## Results for crystals of space group P4/nmm: density, formation energy and mean nearest-neighbour distance

Using VASP with PBEsol, we calculated the density, formation energy and mean nearest-neighbour distance of 9 crystals of space group P4/nmm. The table summarizes the values. No calculation was needed for the mean atomic mass, since it follows from the formula.

```
crystal   density (g/cm³)  formation energy (eV/atom)  mean nearest-neighbour distance (Å)  mean atomic mass (u)
BaMg2Pb2            6.692                     -0.4235                               3.0655                 120.1
HfSiSe              9.013                     -1.0909                               2.6633                  95.2
MnCdSb2             7.587                      0.1925                               2.8566                 102.7
KZnBi               5.794                     -0.2474                               3.0693                 104.5
LuTe2               8.774                     -1.0362                               3.0756                 143.4
Ag2Sb               9.244                      0.0248                               2.8059                 112.5
NbCrC               7.666                     -0.4170                               2.0205                  52.3
CoAg2Sn            10.219                      0.0563                               2.6858                  98.3
RbAgO               4.659                     -0.2614                               2.2119                  69.8
```

Of the crystals in the table, LuTe2 has the largest mean nearest-neighbour distance, at 3.0756 Å, and NbCrC has the smallest, at 2.0205 Å. The mean atomic mass and the mean nearest-neighbour distance mostly move in the same direction. A crystal with a higher mean atomic mass usually also has a larger mean nearest-neighbour distance. One exception: BaMg2Pb2 has a higher mean atomic mass than KZnBi (120.1 u against 104.5 u), while the mean nearest-neighbour distance of BaMg2Pb2 is smaller (3.0655 Å against 3.0693 Å).